Values of density of states near the Fermi level, distance to the site's neighbours and change in volume per atom in point defects in crystals that contain hafnium

For 9 point defects in crystals that contain hafnium I have put together the density of states near the Fermi level, distance to the site's neighbours and change in volume per atom below. None of these numbers are measured. They come from PBE calculations run in CP2K.

| crystal | crystal structure | defect | DOS within 0.4 eV of the Fermi level (states/eV per atom) | mean distance to neighbours (Å) | change in volume (%) |
|---|---|---|---|---|---|
| ZrHfAl4C5 | R3m | 20% N | 0.1 | 2.061 | −2.27 |
| Zr2Hf3C5 | R-3m | 20% N | 0.2 | 2.352 | −1.27 |
| Hf6TaC7 | C2/m | 14.3% B | 0.2 | 2.356 | 1.68 |
| HfAlN | Pmn2_1 | 25% C | 0.2 | 2.016 | 0.04 |
| ZrHf5N6 | P2/m | 16.7% C | 0.3 | 2.266 | 1.31 |
| Hf3Al2WC2 | P3m1 | 12.5% Si | 0.3 | 2.429 | 3.65 |
| Hf2GaSb3 | P-4m2 | 12.5% W | 0.4 | 2.937 | −1.66 |
| HfCo2Si2 | I4/mmm | 10% In | 0.6 | 2.467 | 3.60 |
| Zr3Hf2Pb | P-6m2 | 8.33% Ti | 0.9 | 3.199 | −1.00 |

As a rough guide, the crystals whose density of states near the Fermi level is higher are mostly also the ones whose distance to the site's neighbours is larger. An example that does not fit is ZrHf5N6 with 16.7% C, whose density of states near the Fermi level of 0.3 states/eV per atom is higher than the 0.2 states/eV per atom of Hf6TaC7 with 14.3% B, while its distance to the site's neighbours, at 2.266 Å, is smaller than the 2.356 Å of Hf6TaC7 with 14.3% B. Averaged over the 4 crystals that contain carbon, the density of states near the Fermi level is 0.2 states/eV per atom. For the remaining crystals the mean is 0.5 states/eV per atom.